### Computed density, formation energy and volume per atom of crystals that contain carbon

Collected below are the density, formation energy and volume per atom of 15 crystals that contain carbon, obtained from PBEsol calculations carried out with VASP.

| crystal | structure | density (g/cm³) | formation energy (eV/atom) | volume per atom (Å³) |
|---|---|---|---|---|
| NaCdCO3F | P-6m2 | 3.87 | -1.7145 | 13.16 |
| Ti2Nb2CN3 | I4/mmm | 6.90 | -1.4017 | 10.09 |
| La2C2BrN4Cl | Pm | 4.91 | -1.2892 | 15.99 |
| WSiC2O8 | Pm | 4.63 | -1.2282 | 10.87 |
| Nb2VCN2 | P3m1 | 7.56 | -0.9704 | 10.13 |
| Ti2Ta2CN | P3m1 | 10.34 | -0.9613 | 12.94 |
| Hf5As4C | R-3m | 11.31 | -0.9276 | 17.68 |
| Ti4Fe2CN | P-3m1 | 5.94 | -0.7123 | 11.51 |
| ZrHfAl4C5 | R3m | 5.60 | -0.4266 | 11.79 |
| LiBC | P6_3/mmc | 2.19 | -0.3990 | 7.53 |
| AlGaMo4C2 | P-6m2 | 8.04 | -0.2048 | 13.03 |
| Cd2Fe3Co3C2 | P4mm | 8.96 | 0.0767 | 10.99 |
| Si4SnC | P1 | 3.73 | 0.2026 | 18.04 |
| Ge4SnC | P3m1 | 5.58 | 0.5254 | 20.91 |
| SiC2N4 | Imma | 3.68 | 0.5916 | 6.97 |

Of the crystals listed, SiC2N4 has the highest formation energy, at 0.5916 eV/atom, and NaCdCO3F the lowest, at -1.7145 eV/atom. No clear relation between formation energy and density emerges from this table.